The work function and density of states near the Fermi level of 15 films with (010) faces appear in the table that follows. They come from calculations with LDA, carried out in GPAW.

| crystal | crystal structure | film | work function (eV) | DOS within 0.2 eV of the Fermi level (states/eV per atom) |
|---|---|---|---|---|
| CaSn(010) | Cmcm | 16.9 Å | 2.77 | 0.476 |
| ZnAg3(010) | C2/m | 5.7 Å | 4.71 | 0.312 |
| TiCoNi2Si2(010) | Pmc2_1 | 13.7 Å | 4.31 | 0.825 |
| PdPtSi2(010) | P2_1/m | 7.1 Å | 5.04 | 0.367 |
| PdPTe(010) | Cm | 7.3 Å | 4.89 | 0.319 |
| AlCoNiAs(010) | Pmc2_1 | 5.7 Å | 4.72 | 0.680 |
| ZrTiSi4(010) | Pmmn | 3.6 Å | 4.39 | 0.452 |
| TiTaSi2(010) | Cmmm | 11.1 Å | 4.18 | 0.595 |
| WP2(010) | Cmc2_1 | 16.6 Å | 5.13 | 0.327 |
| BaSrCuO3(010) | Imm2 | 4.0 Å | 3.45 | 0.711 |
| TiSiGe(010) | Fdd2 | 10.7 Å | 4.12 | 0.640 |
| Hf2Ti7(010) | Amm2 | 20.4 Å | 4.51 | 1.240 |
| TiTaWMo(010) | Cmm2 | 4.5 Å | 4.89 | 1.063 |
| FeCo2Pt(010) | C2/m | 7.7 Å | 4.84 | 1.173 |
| HfTiGe2(010) | Amm2 | 7.5 Å | 4.12 | 0.747 |

At one end of the range of work functions stands WP2(010), with 5.13 eV. At the other end is CaSn(010), with 2.77 eV. No clear tendency links the densities of states near the Fermi level to the work functions of these crystals.